**Crystals of three elements and their minimum direct gaps**

We ran PBE0+D3(BJ) calculations in the unnamed plane-wave code on 10 crystals of three elements, and what you see in the table are the resulting minimum direct gaps. The structures weren't relaxed again. They had been relaxed with PBE before. Unlike the other values, the mean atomic mass doesn't come from a calculation. The formula fixes it.

| crystal | structure | minimum direct gap (eV) | mean atomic mass (u) |
|---|---|---|---|
| Ga3InSb4 | R3m | 0.63 | 101.4 |
| Ga3InAs4 | R3m | 1.05 | 78.0 |
| InCuSe2 | I-42d | 1.24 | 84.1 |
| TaNb2N3 | Cm | 1.68 | 68.1 |
| Cd5SeS4 | R3m | 2.26 | 76.9 |
| LiInSe2 | I-42d | 3.10 | 69.9 |
| BaSnO3 | cubic perovskite | 3.22 | 60.8 |
| Zn5SeS4 | R3m | 3.26 | 53.4 |
| ZnSnO3 | C2/m | 3.96 | 46.4 |
| Mg5SeS4 | R3m | 4.31 | 32.9 |

The minimum direct gap spans from 0.63 eV for Ga3InSb4 up to 4.31 eV for Mg5SeS4. There's a tendency here in the other direction. Where the mean atomic mass is higher, the minimum direct gap is usually smaller. If you compare InCuSe2 with Ga3InAs4, it goes against the trend. InCuSe2 has the higher mean atomic mass (84.1 u against 78.0 u), and still its minimum direct gap (1.24 eV) is larger than that of Ga3InAs4 (1.05 eV). For the minimum direct gap, the 4 crystals that contain indium give a mean of 1.51 eV, and all the others a mean of 3.11 eV.